**Volume per atom and density for a set of crystals that contain arsenic**

For 15 crystals that contain arsenic, the volume per atom and density were calculated with GPAW 26.7.0 at the PBEsol level and are given in the table. Values of the mean atomic mass follow from the composition and were not obtained from the calculations.

| crystal | volume per atom (Å³) | mean atomic mass (u) | density (g/cm³) |
|---|---|---|---|
| Cd4As2Se (P-6m2) | 28.63 | 96.9 | 5.62 |
| Sr3SbAs (Pm-3m) | 38.32 | 91.9 | 3.98 |
| LaWAs3 (R-3c) | 22.22 | 109.5 | 8.18 |
| LaRu2As2 (I4/mmm) | 18.30 | 98.2 | 8.91 |
| AlTlAsP (Pmm2) | 24.73 | 84.3 | 5.66 |
| Al2AsP (Cc) | 21.70 | 40.0 | 3.06 |
| Al2GaAs3 (Immm) | 18.43 | 58.1 | 5.23 |
| Al2InSb2As (P3m1) | 28.69 | 81.2 | 4.70 |
| Cd4CuAs3 (P-6m2) | 21.26 | 92.2 | 7.21 |
| Li9Sb2As (Cmcm) | 18.27 | 31.7 | 2.89 |
| BaHgAs (P6_3/mmc) | 29.26 | 137.6 | 7.81 |
| Al3GaSb2As2 (P3m1) | 25.96 | 68.0 | 4.35 |
| BaPd2As2 (I4/mmm) | 20.74 | 100.0 | 8.01 |
| VCdAsO6 (P-1) | 11.62 | 37.1 | 5.31 |
| NiAs (NiAs type) | 13.92 | 66.8 | 7.97 |

For most crystals in the table, a higher mean atomic mass corresponds to a higher density. The trend is broken by Cd4As2Se and NiAs. With 96.9 u, Cd4As2Se has a higher mean atomic mass than NiAs with 66.8 u, but the density of Cd4As2Se (5.62 g/cm³) is lower than that of NiAs (7.97 g/cm³). Cd4As2Se has heavier atoms than NiAs, yet it has the lower density. The explanation is the volume per atom, which is 28.63 Å³ for Cd4As2Se and 13.92 Å³ for NiAs. Sr3SbAs and VCdAsO6 form another exception. Although Sr3SbAs has a higher mean atomic mass than VCdAsO6 (91.9 u and 37.1 u), the density of Sr3SbAs (3.98 g/cm³) is lower than that of VCdAsO6 (5.31 g/cm³). Although the atoms of Sr3SbAs are heavier on average, Sr3SbAs is less dense than VCdAsO6. This is because its volume per atom, 38.32 Å³, is larger than that of VCdAsO6, 11.62 Å³, by a greater factor. Cd4As2Se and LaRu2As2 differ little in mean atomic mass (96.9 u against 98.2 u) but clearly in density (5.62 g/cm³ against 8.91 g/cm³).